This table collects PBE results for the densities of states near the Fermi level of 11 crystals of space group Pmm2. I performed the calculations with GPAW 26.7.0. The geometries come from an earlier relaxation with PBEsol, not from the method used for the properties. The mean atomic mass is taken from the formula of each crystal and does not come from the computations.

| crystal | DOS within 0.2 eV of the Fermi level (states/eV per atom) | mean atomic mass (u) |
|---|---|---|
| TaWC2 | 0.608 | 97 |
| SiSnPbC | 0.293 | 92 |
| LaGaTe2H2 | 0.221 | 78 |
| NbWC2 | 0.610 | 75 |
| TiTaSi2 | 0.550 | 71 |
| YGaTe2H2 | 0.199 | 69 |
| VWC2 | 0.729 | 65 |
| ZrTi2TaSi4 | 0.569 | 60 |
| Al5NiRh2 | 0.396 | 50 |
| NbVN2 | 0.133 | 43 |
| GaBAsN | 0.357 | 42 |

The density of states near the Fermi level does not follow the mean atomic mass in any clear way here. The 3 crystals that contain tungsten have a mean density of states near the Fermi level of 0.649 states/eV per atom, against 0.340 states/eV per atom for the rest.